## Calculated values of elastic constant C33, Young's modulus, maximum zone-centre phonon frequency without LO shift and elastic constant C44 for crystals that contain arsenic

For 12 crystals that contain arsenic, the elastic constant C33, Young's modulus, maximum zone-centre phonon frequency without LO shift and elastic constant C44 were calculated with LDA using SIESTA. The results are tabulated below.

| crystal | C33 (GPa) | Young's modulus (GPa) | max. phonon at Γ, no LO shift (cm⁻¹) | C44 (GPa) |
|---|---|---|---|---|
| Na2MgZnAs2 (P-4m2) | 79.26 | 67 | 322 | 20.70 |
| Mg2AsBr (R3m) | 33.51 | 25 | 336 | 7.41 |
| NaLi5As2 (P3m1) | 73.95 | 68 | 451 | 21.55 |
| Mg2HgAsP (P3m1) | 103.41 | 69 | 296 | 27.88 |
| Al2CuAsSe2 (I-4m2) | 104.07 | 84 | 407 | 40.11 |
| AlIn2As3 (P-3m1) | 101.59 | 73 | 228 | 42.00 |
| MgZnAsI (P3m1) | 34.77 | 16 | 357 | 3.96 |
| BAs (P-6m2) | 25.52 | 98 | 839 | 5.90 |
| InCdAsTe (R3m) | 96.68 | 54 | 218 | 17.35 |
| AlGa2As3 (I-4m2) | 112.93 | 108 | 381 | 55.10 |
| In2AsP (P-4m2) | 91.33 | 79 | 307 | 40.44 |
| MgSiAs2 (I-42d) | 71.68 | 74 | 395 | 42.94 |

- The highest elastic constant C44 in the table belonged to AlGa2As3 (55.10 GPa), the lowest to MgZnAsI (3.96 GPa).
- Where the elastic constant C44 was higher, the elastic constant C33 was usually higher too.
- MgSiAs2 and Mg2HgAsP went against this tendency. MgSiAs2 had the higher elastic constant C44 (42.94 GPa against 27.88 GPa), yet its elastic constant C33 (71.68 GPa) was lower than that of Mg2HgAsP (103.41 GPa).
- For the 3 entries that contain aluminium, the mean elastic constant C44 came to 45.74 GPa. For the others it came to 20.90 GPa.